# On the densities of states near the Fermi level of crystals that contain germanium

For 9 crystals that contain germanium I calculated the densities of states near the Fermi level with PBE, using GPAW, and the following table sets out the results. I should add that the structures themselves were relaxed earlier with rVV10, not with the method used for these values. The mean atomic mass in the table is not a result of the calculations. It follows directly from the formula.

| crystal | structure | mean atomic mass (u) | DOS within 0.2 eV of the Fermi level (states/eV per atom) |
|---|---|---|---|
| ZrSi4Ge2C3 | P3m1 | 38.49 | 0.290 |
| Si4Ge2PbC3 | P3m1 | 50.08 | 0.170 |
| GaGe2SbTe5 | P3m1 | 108.30 | 0.283 |
| Ga2Ge2Te5 | P-3m1 | 102.52 | 0.400 |
| Ga2Ge2S5 | P-3m1 | 49.45 | 0.075 |
| Ga2Ge2Se5 | P-3m1 | 75.51 | 0.165 |
| Si4Ge2SnC3 | P3m1 | 41.23 | 0.224 |
| NbSi4Ge2C3 | P3m1 | 38.65 | 0.317 |
| TaSi4Ge2C3 | P3m1 | 47.46 | 0.300 |

I can make out no clear relation between density of states near the Fermi level and mean atomic mass in this table. Of the crystals in the table, Ga2Ge2Te5 has the highest density of states near the Fermi level (0.400 states/eV per atom) and Ga2Ge2S5 the lowest (0.075 states/eV per atom). Down the group, the density of states near the Fermi level goes up without a break: Ga2Ge2S5 0.075 states/eV per atom, Ga2Ge2Se5 0.165 states/eV per atom, Ga2Ge2Te5 0.400 states/eV per atom.